Listed below are 11 crystals of three elements. For each, the Debye temperature and elastic constant C11 were calculated with PBEsol, using Quantum ESPRESSO.

\begin{tabular}{lrrr}
\hline
crystal & structure & elastic Debye temperature (K) & C11 (GPa) \\
\hline
AlB2N3 & I-4m2 & 1361.4 & 670.86 \\
B3AsN2 & I-4m2 & 1133.3 & 564.88 \\
Al4PN3 & P3m1 & 715.0 & 257.43 \\
Nb6C5N & P-31m & 635.5 & 570.08 \\
WSi2C3 & I-4m2 & 534.2 & 377.56 \\
YRh3C & Pm-3m & 418.6 & 351.37 \\
LaIr2Si2 & I4/mmm & 395.9 & 312.45 \\
Sr3PCl3 & Pm-3m & 290.4 & 91.09 \\
CdHgS2 & R3m & 185.9 & 89.17 \\
Cs3RbCl4 & Im-3m & 171.7 & 38.75 \\
Rb3BrCl2 & P-3m1 & 159.6 & 25.38 \\
\hline
\end{tabular}

In most cases, the crystal with the higher Debye temperature also has the higher elastic constant C11. Some pairs break this pattern. Against the trend, the elastic constant C11 of Al4PN3 is lower than that of WSi2C3, at 257.43 GPa against 377.56 GPa. This holds although the Debye temperature of Al4PN3 is higher, at 715.0 K against 534.2 K. The 4 crystals that contain nitrogen have a mean Debye temperature of 961.3 K. The other crystals have a mean of 308.0 K.